Below, the minimum direct gaps are listed for 10 crystals of space group P-3m1. These values were obtained from calculations with HSEsol in VASP. Before these calculations, the structures were relaxed with PBEsol. The column with the mean atomic mass is given by the formula alone and is not a calculated result.

```
crystal     minimum direct gap (eV)  mean atomic mass (u)
Pb6SeS5                        0.66                 123.5
Pb3Te2Se                       0.90                 159.3
SrCd2P2                        1.54                  74.9
BaAg2S2                        1.86                  83.4
AlIn2Cu3O6                     2.90                  45.3
GaInCu2O4                      2.95                  47.0
YGaCu2O4                       2.95                  43.7
Ga2O3                          4.03                  37.5
Sc2O3                          5.61                  27.6
ScAl3O6                        5.96                  22.2
```

The minimum direct gap ranges from 0.66 eV for Pb6SeS5 to 5.96 eV for ScAl3O6. A tendency can be seen for the minimum direct gap to be smaller where the mean atomic mass is higher. Against this tendency, Pb3Te2Se has a higher mean atomic mass than Pb6SeS5 (159.3 u against 123.5 u) and still a larger minimum direct gap (0.90 eV against 0.66 eV).